# Mean nearest-neighbour distance and density across a set of crystals that contain arsenic

We calculated the mean nearest-neighbour distance and density of 16 crystals that contain arsenic with PET-OMat-S, using UPET. The results are shown in the table below. The mean atomic mass in the table comes from the formula of each crystal, not from the calculations.

| crystal | mean nearest-neighbour distance (Å) | density (g/cm³) | mean atomic mass (u) |
|---|---|---|---|
| TaNbAsP (Pc) | 2.568 | 9.3 | 94.94 |
| Al2In3Sb3As2 (R3m) | 2.667 | 4.9 | 91.35 |
| MnCrNi2As2 (P-62m) | 2.400 | 7.8 | 62.36 |
| MgBe2As2 (P-3m1) | 2.400 | 4.0 | 38.43 |
| Ag3AsS4 (Pmn2_1) | 2.348 | 4.7 | 65.85 |
| Mg2ZnAs2 (P3m1) | 2.638 | 4.3 | 52.77 |
| MoAs (WC type) | 2.559 | 8.7 | 85.44 |
| Ba3Hg3As2P (P-6) | 3.157 | 7.4 | 132.73 |
| Ga5As2N3 (R3m) | 2.096 | 5.6 | 54.05 |
| AlGa3As2P2 (Pm) | 2.405 | 4.2 | 55.99 |
| AlInAsP (Cc) | 2.461 | 4.2 | 61.92 |
| Co4AsC2Cl (P-6m2) | 2.111 | 6.9 | 46.27 |
| Ga4Sb3As (Cm) | 2.599 | 5.2 | 89.89 |
| BAs (R-3m) | 1.920 | 5.0 | 42.87 |
| Al2Ga2SbAs3 (Fmm2) | 2.511 | 4.5 | 67.49 |
| AsO2 (C2/c) | 1.869 | 5.4 | 35.64 |

Among these crystals, the mean nearest-neighbour distance is largest for Ba3Hg3As2P, where it reaches 3.157 Å. It is smallest for AsO2, at 1.869 Å. In this table, a larger mean nearest-neighbour distance mostly comes with a higher mean atomic mass. We should read this as a tendency, since not every pair of crystals follows it. We can see an exception when we compare Mg2ZnAs2 with Ag3AsS4. Mg2ZnAs2 has the larger mean nearest-neighbour distance (2.638 Å against 2.348 Å), and yet its mean atomic mass of 52.77 u is lower than the 65.85 u of Ag3AsS4.

These results say nothing about whether each crystal can be made in practice. A few of them exist only on paper.